# Computed band gap and effective electron mass of crystals that contain magnesium

The table lists band gap and effective electron mass for 7 crystals that contain magnesium, calculated at the RPBE level with SIESTA. The geometries were relaxed with PBEsol prior to these calculations. The mean atomic mass is not a calculated result but follows from the formula.

| crystal | structure | mean atomic mass (u) | band gap (eV) | electron mass (mₑ) |
|---|---|---|---|---|
| MgCd3Hg3Te7 | R3m | 133 | 0.42 | 0.039 |
| MgZn3CdSe5 | R3m | 73 | 1.40 | 0.127 |
| Mg2HfTiO6 | I4mm | 37 | 3.10 | 0.490 |
| Mg3ZnSi2Sn2O12 | R3 | 31 | 3.28 | 0.339 |
| Mg6ScAl2GaO12 | Pm | 23 | 3.34 | 0.353 |
| Mg4ZnO5 | Immm | 24 | 3.52 | 0.337 |
| LaMg2TaO6 | R-3 | 46 | 4.37 | 1.561 |

The band gap of LaMg2TaO6, 4.37 eV, is the largest band gap listed, while that of MgCd3Hg3Te7, 0.42 eV, is the smallest band gap. As a rule, though not strictly, band gaps and effective electron masses rise together in this table. The tendency does not hold for Mg4ZnO5 and Mg2HfTiO6. With a larger band gap (3.52 eV against 3.10 eV), Mg4ZnO5 still has a smaller effective electron mass (0.337 mₑ against 0.490 mₑ).

Band gaps calculated with RPBE are usually smaller than measured ones.